Single layers: minimum direct gap and ionisation energy

The minimum direct gap and ionisation energy given here for 12 single layers are computed values. They come from MS2 calculations carried out with VASP. The crystal structures were relaxed beforehand with PBE+D3(BJ).

```json
[
  {"crystal": "PtO2", "minimum direct gap (eV)": 2.47, "ionisation energy (eV)": 7.268},
  {"crystal": "SnSe2", "minimum direct gap (eV)": 1.39, "ionisation energy (eV)": 6.169},
  {"crystal": "WS2", "minimum direct gap (eV)": 1.98, "ionisation energy (eV)": 5.809},
  {"crystal": "MoSe2", "minimum direct gap (eV)": 1.59, "ionisation energy (eV)": 5.438},
  {"crystal": "PtSnS4", "minimum direct gap (eV)": 2.11, "ionisation energy (eV)": 6.347},
  {"crystal": "CdPbI4", "minimum direct gap (eV)": 2.82, "ionisation energy (eV)": 6.282},
  {"crystal": "WMoSe2S2", "minimum direct gap (eV)": 1.61, "ionisation energy (eV)": 5.575},
  {"crystal": "MoS2", "minimum direct gap (eV)": 1.80, "ionisation energy (eV)": 6.061},
  {"crystal": "ZnPbSe2", "minimum direct gap (eV)": 1.84, "ionisation energy (eV)": 6.139},
  {"crystal": "MgHgI4", "minimum direct gap (eV)": 2.33, "ionisation energy (eV)": 6.394},
  {"crystal": "GeSn2Se6", "minimum direct gap (eV)": 1.10, "ionisation energy (eV)": 6.021},
  {"crystal": "BiSbTe2Se", "minimum direct gap (eV)": 1.07, "ionisation energy (eV)": 5.160}
]
```

Of all crystals listed, CdPbI4 has the largest minimum direct gap (2.82 eV). BiSbTe2Se has the smallest minimum direct gap (1.07 eV). The ionisation energy generally increases with the minimum direct gap. This holds for most, though not necessarily all, of the crystals. An example against the trend is WS2. Its minimum direct gap of 1.98 eV exceeds the 1.39 eV of SnSe2. Its ionisation energy of 5.809 eV is nonetheless lower than that of SnSe2, which is 6.169 eV. Splitting the table helps here. The 6 crystals that contain selenium average 1.43 eV in minimum direct gap, and the rest average 2.25 eV.